# Crystals that contain mercury compared by volumes per atom

This table covers 9 crystals that contain mercury. Its columns hold the volumes per atom, which we obtain from vdW-DF3-opt2 calculations in Quantum ESPRESSO 7.5. The formula gives the mean atomic mass directly, independent of the calculations.

| crystal | structure | volume per atom (Å³) | mean atomic mass (u) |
|---|---|---|---|
| Cu2HgSnS4 | I-42m | 21.46 | 71.8 |
| AlAgHg2Se4 | I-42m | 26.90 | 106.5 |
| HgSe | zinc blende | 29.91 | 139.8 |
| HgH6C2 | P2_1/c | 10.71 | 25.6 |
| Mg4ZnHgO6 | P-3m1 | 10.34 | 38.3 |
| Cu2HgSnS4 | I-4 | 21.45 | 71.8 |
| Ag3Hg | Cu3Au type | 18.21 | 131.1 |
| HgTe | zinc blende | 35.93 | 164.1 |
| AlCu5Hg2 | I4/mmm | 14.21 | 93.2 |

The volume per atom is largest for HgTe and smallest for Mg4ZnHgO6: 35.93 Å³ against 10.34 Å³. Crystals with a larger volume per atom mostly have a higher mean atomic mass as well. The tendency fails for Cu2HgSnS4 (I-42m) against Ag3Hg: the volume per atom of Cu2HgSnS4 (I-42m) is larger (21.46 Å³ versus 18.21 Å³), and still its mean atomic mass is lower (71.8 u versus 131.1 u).